The table lists electron affinity and band gap for 12 films with (0001) faces, calculated with r2SCAN in GPAW.

| crystal | crystal structure | film | electron affinity (eV) | band gap (eV) |
|---|---|---|---|---|
| SiSn(0001) | P-6m2 | 13.9 Å, H-capped | 3.94 | 0.5 |
| SiGe(0001) | P-6m2 | 12.9 Å, H-capped | 3.58 | 0.9 |
| SnO2(0001) | P3_221 | 6.3 Å | 6.13 | 1.9 |
| Lu2S3(0001) | R-3c | 9.0 Å | 4.51 | 2.9 |
| Sn3N4(0001) | P6_3/m | 6.9 Å | 5.45 | 0.6 |
| In2O3(0001) | R-3c | 9.7 Å | 4.62 | 1.9 |
| SiO2(0001) | P3_221 | 7.3 Å | 4.35 | 4.4 |
| Ge(0001) | P6_3/mmc | 9.9 Å, H-capped | 3.92 | 0.5 |
| GeO2(0001) | P3_221 | 5.7 Å | 5.74 | 2.7 |
| BeF2(0001) | P3_121 | 8.7 Å | 2.12 | 8.0 |
| C(0001) | P6_3/mmc | 10.4 Å, H-capped | 0.46 | 2.8 |
| Si3N4(0001) | P6_3/m | 4.4 Å | 4.27 | 1.7 |

The band gap and the electron affinity show no clear relation in this table. For the 4 entries that contain oxygen, the mean electron affinity comes to 5.21 eV, compared with 3.53 eV for the rest. The largest electron affinity belongs to SnO2(0001) (6.13 eV), the smallest to C(0001) (0.46 eV).